Results for crystals of four elements: volume per atom and net spin moment per atom

We calculated volume per atom and net spin moment per atom for 7 crystals of four elements with PBE+U. VASP 6.6.1 was used for all runs. The results are listed below.

```
crystal             volume per atom (Å³)  net moment per atom (μB)
SrLaFe4O7 (C2)                      14.7                       0.0
Li2FeAg3F8 (R-3m)                   13.8                       0.4
VTlGe2O6 (C2/c)                     13.6                       0.2
SrNbNi4O8 (P4/m)                    12.0                       0.4
Lu2MnCoO6 (P2_1/c)                  10.8                       0.6
LiLuCr2O6 (Pmn2_1)                  10.1                       0.4
Li4Mn5Ni3O16 (Cm)                    9.8                       0.7
```

SrLaFe4O7 and Li4Mn5Ni3O16 mark the two ends of the volume per atom range. The value is 14.7 Å³ for SrLaFe4O7 and 9.8 Å³ for Li4Mn5Ni3O16. The volume per atom and the net spin moment per atom tend to move in opposite directions in this table. Compare Li2FeAg3F8 with VTlGe2O6. The volume per atom is 13.8 Å³ for Li2FeAg3F8 and 13.6 Å³ for VTlGe2O6. The net spin moment per atom is 0.4 μB for Li2FeAg3F8 and 0.2 μB for VTlGe2O6, so Li2FeAg3F8 has the larger net spin moment per atom despite its larger volume per atom.